The table lists the elastic constant C11, elastic constant C33, isotopically pure lattice thermal conductivity at 300 K and shear modulus of 7 crystals that contain cadmium. All values were calculated with PBEsol in the unnamed plane-wave code.

<table>
<tr><th>crystal</th><th>structure</th><th>C11 (GPa)</th><th>C33 (GPa)</th><th>lattice thermal conductivity at 300 K, single isotopes (W/(m K))</th><th>shear modulus (GPa)</th></tr>
<tr><td>Mg2Zn2CdS5</td><td>I-4m2</td><td>105</td><td>86</td><td>10</td><td>22.87</td></tr>
<tr><td>CdGeAs2</td><td>I-42d</td><td>89</td><td>80</td><td>7</td><td>28.71</td></tr>
<tr><td>ZnCd5Te4Se2</td><td>P3m1</td><td>66</td><td>79</td><td>4</td><td>15.12</td></tr>
<tr><td>ZnCd4Te3Se2</td><td>R3m</td><td>71</td><td>79</td><td>4</td><td>15.90</td></tr>
<tr><td>InCd2AgSe4</td><td>I-42m</td><td>65</td><td>64</td><td>3</td><td>14.87</td></tr>
<tr><td>GaCd2AgSe4</td><td>I-42m</td><td>70</td><td>67</td><td>2</td><td>16.96</td></tr>
<tr><td>Cd4HgTe3Se2</td><td>R3m</td><td>68</td><td>72</td><td>2</td><td>14.15</td></tr>
</table>

In most cases, a higher isotopically pure lattice thermal conductivity at 300 K goes with a higher elastic constant C33. Compare InCd2AgSe4 with Cd4HgTe3Se2. The isotopically pure lattice thermal conductivity at 300 K is higher for InCd2AgSe4 (3 W/(m K)) than for Cd4HgTe3Se2 (2 W/(m K)). Still, the elastic constant C33 of InCd2AgSe4 is lower, at 64 GPa against 72 GPa. If only the 3 crystals that contain zinc are counted, the mean isotopically pure lattice thermal conductivity at 300 K is 6 W/(m K). The other crystals give a mean of 4 W/(m K).